Here we give the band gaps for 8 crystals that contain tellurium. These are calculated values, obtained with LDA in GPAW. The crystal structures used here had been relaxed beforehand with PBE. The mean atomic mass is not a calculated result. It follows directly from the chemical formula.

\begin{tabular}{lrrr}
\hline
crystal & structure & band gap (eV) & mean atomic mass (u) \\
\hline
Cd2Pb2Te2SeS & Pm & 0.238 & 126 \\
ZnHg2Te2S & P3m1 & 0.000 & 126 \\
BeCdHgTe3 & P3m1 & 0.234 & 117 \\
Cd5Te4Se & C2/m & 0.000 & 115 \\
ScSb3Te3Se3 & Cm & 0.657 & 103 \\
LaTiTeO2 & P4/mmm & 0.000 & 69 \\
Mg4TeSe2S & I-42m & 2.091 & 52 \\
Ti2P4Te & P-6m2 & 0.000 & 50 \\
\hline
\end{tabular}

Set against the band gap, the mean atomic mass of these crystals shows no evident trend. These results say nothing about whether each crystal can be made, and some of them exist only on paper.